What follows are calculated maximum shift of a host atom and outward shift of the neighbours for 9 point defects in crystals that contain magnesium. I did the calculations in LAMMPS 22 Jul 2025 at the rigid-ion Morse level.

```
crystal	crystal structure	defect	max. shift of a host atom (Å)	mean outward shift of neighbours (Å)
MgZn4O5	I-4	Mg-on-Zn antisite, cell of 40 atoms	0.02	0.02
Mg3MnO4	C2/m	Mg-on-Mn antisite, cell of 32 atoms	0.04	-0.03
Mg2ZnO3	P2/m	Zn-on-Mg antisite (site 3 of 3), cell of 48 atoms	0.02	-0.02
Mg5ZnO6	Cmmm	Zn-on-Mg antisite (site 2 of 3), cell of 24 atoms	0.02	-0.01
ScAlMgO4	R3m	Al-on-Sc antisite, cell of 28 atoms	0.11	-0.10
MgZnO2	P3m1	Zn-on-Mg antisite, cell of 36 atoms	0.02	-0.02
MgZn3O4	Pm	Zn-on-Mg antisite, cell of 32 atoms	0.03	-0.02
Mg3Zn4O7	R3m	Mg-on-Zn antisite (site 4 of 4), cell of 42 atoms	0.02	0.02
Mg3Zn2O5	R-3m	Mg-on-Zn antisite, cell of 40 atoms	0.01	0.01
```

As far as I can see, maximum shift of a host atom tends to drop as outward shift of the neighbours rises in this set. An exception I noticed is the Mg-on-Zn antisite in MgZn4O5: its outward shift of the neighbours of 0.02 Å is above the 0.01 Å of the Mg-on-Zn antisite in Mg3Zn2O5, but its maximum shift of a host atom, 0.02 Å, is larger than the 0.01 Å I get for the Mg-on-Zn antisite in Mg3Zn2O5.